Below are the mean nearest-neighbour distance, formation energy, density and density of states near the Fermi level of 13 crystals that contain niobium. All values were calculated with LDA, using SIESTA.

```
crystal	structure	mean nearest-neighbour distance (Å)	formation energy (eV/atom)	density (g/cm³)	DOS within 0.2 eV of the Fermi level (states/eV per atom)
NbGeSnC	R3m	2.25	0.41	6.604	0.451
NbMo	R-3m	2.69	0.27	9.495	0.832
NbMo	CsCl type	2.75	-0.13	9.765	0.553
TaNbSi2	P4/mmm	2.53	-0.18	8.419	0.624
TaNbRu2	P4/mmm	2.68	-0.26	12.897	0.826
Ta3NbSiC3	Immm	2.22	-0.26	11.986	0.432
TaNbCo6	P4/mmm	2.51	-0.31	11.595	0.990
NbVSiC	R3m	2.20	-0.48	6.117	0.893
Hf3NbAlSi3	Pm	2.54	-0.76	9.412	0.243
NbSnS4	P-6m2	2.53	-0.78	4.859	0.529
Ta5NbN3	Cm	2.12	-1.35	14.892	0.352
Ba2NbFeO6	P4/mmm	2.12	-3.02	6.809	0.269
KScNb2O6	I-42m	2.09	-3.03	5.189	0.587
```

- Highest value of formation energy: NbGeSnC, 0.41 eV/atom. Lowest value: KScNb2O6, -3.03 eV/atom.
- The mean nearest-neighbour distance and the formation energy tend to rise together.
- Compare TaNbRu2 with NbGeSnC: the mean nearest-neighbour distance is 2.68 Å and 2.25 Å, so TaNbRu2 has the larger mean nearest-neighbour distance. The formation energy of TaNbRu2 (-0.26 eV/atom) is nevertheless lower than that of NbGeSnC (0.41 eV/atom).

The volumes from LDA usually lie slightly below measured values, so the densities lie slightly above them.